### Films with (11-20) faces that contain selenium: calculated electron affinity, ionisation energy and minimum direct gap

This memo covers 6 films with (11-20) faces that contain selenium. For each one the table gives the electron affinity, ionisation energy and minimum direct gap, calculated with HSE06@PBE in GPAW. The geometries come from an earlier relaxation with LDA.

```
crystal	crystal structure	film	electron affinity (eV)	ionisation energy (eV)	minimum direct gap (eV)
ZnCdSe2(11-20)	P3m1	4.1 Å	3.202	6.571	3.37
Zn2CdSe3(11-20)	P3m1	8.1 Å	3.588	6.296	2.71
MgHgSe2(11-20)	P3m1	6.4 Å	3.708	6.265	2.56
Zn2TeSe(11-20)	P3m1	8.2 Å	3.098	5.989	2.89
MgSnSeS(11-20)	R3m	3.9 Å	2.651	5.687	3.23
LiBSe2(11-20)	P3m1	5.3 Å	3.620	5.671	2.23
```

ZnCdSe2(11-20) has the largest minimum direct gap in the table, at 3.37 eV, and LiBSe2(11-20) the smallest minimum direct gap, at 2.23 eV. I see a tendency for the minimum direct gap to run against the electron affinity: where the electron affinity is larger, the minimum direct gap is mostly smaller. One exception is ZnCdSe2(11-20): its electron affinity is larger than that of Zn2TeSe(11-20) (3.202 eV against 3.098 eV), yet its minimum direct gap is larger (3.37 eV against 2.89 eV).